### Table of change in volume per atom and distance to the site's neighbours for point defects in crystals that contain selenium

Below are 13 point defects in crystals that contain selenium with their change in volume per atom and distance to the site's neighbours. Every value comes from a PET-OMat-S+D3(BJ) calculation in UPET.

| crystal | crystal structure | defect | change in volume (%) | mean distance to neighbours (Å) |
|---|---|---|---|---|
| InSe | P6_3/mmc | Ga-doped, cell of 32 atoms | -1.14 | 2.55 |
| BiSb3Te4Se2 | P1 | Br-doped, cell of 30 atoms | 1.85 | 3.07 |
| WSeS | P-6m2 | 8.33% Cl | -0.30 | 2.50 |
| Ga2TeSe | R3m | 7.69% As, −0.5% biaxial strain in the (0001) plane | -0.46 | 2.47 |
| ZrSnSe2S2 | P3m1 | Br-doped, cell of 24 atoms | 1.91 | 2.88 |
| PtSnSe2S2 | P3m1 | N-doped, cell of 24 atoms | -2.14 | 2.19 |
| Ga4SeS3 | P3m1 | As-doped, cell of 32 atoms | 0.70 | 2.41 |
| ZnCd2SeS2 | P3m1 | 12.5% As | 1.32 | 2.51 |
| Mo2SeS3 | Pmn2_1 | 16.7% P | -3.66 | 2.43 |
| MgZnSe2 | P3m1 | 25% Ga | 0.73 | 2.56 |
| AlGaIn2Se3S | P3m1 | Ge-doped, cell of 32 atoms | 1.38 | 2.61 |
| WTeSe | P6_3mc | V-doped, −1.5% biaxial strain in the (0001) plane, cell of 24 atoms | -0.83 | 2.58 |
| Cd4Te3Se | P3m1 | 8.33% Sb | -0.12 | 2.73 |

The largest distance to the site's neighbours belongs to Br-doped BiSb3Te4Se2 (3.07 Å), the smallest distance to the site's neighbours to N-doped PtSnSe2S2 (2.19 Å). The change in volume per atom and the distance to the site's neighbours tend to rise together: a larger change in volume per atom usually comes with a larger distance to the site's neighbours. Compare As-doped Ga4SeS3 with Ga-doped InSe: a larger change in volume per atom for As-doped Ga4SeS3 (0.70 % against -1.14 %) comes with a smaller distance to the site's neighbours (2.41 Å against 2.55 Å). ZnCd2SeS2 with 12.5% As and V-doped WTeSe also break the trend. The change in volume per atom of ZnCd2SeS2 with 12.5% As is larger (1.32 % vs. -0.83 %), but its distance to the site's neighbours is smaller (2.51 Å vs. 2.58 Å). The 4 crystals that contain tellurium have a mean distance to the site's neighbours of 2.71 Å, the others one of 2.52 Å.